## Table of volumes per atom for crystals of three elements

The data cover 6 crystals of three elements. Their volumes per atom were computed in VASP at the PBE level. The mean atomic mass follows directly from the formula of each crystal.

```
crystal              mean atomic mass (u)  volume per atom (Å³)
CdSn2O5 (Cmcm)                       53.7                  14.7
Ga4As3N (R3m)                        64.7                  20.7
Pd4SiPb (Pmmn)                      110.2                  16.8
DyNi9Au2 (P6_3/mmc)                  90.4                  13.2
LiAg4Cl5 (C2/m)                      61.6                  21.2
Al5Co2Rh3 (C2/m)                     56.2                  12.8
```

No clear link between the mean atomic mass and the volume per atom appears in these data. The volume per atom ranges from 12.8 Å³ for Al5Co2Rh3 to 21.2 Å³ for LiAg4Cl5.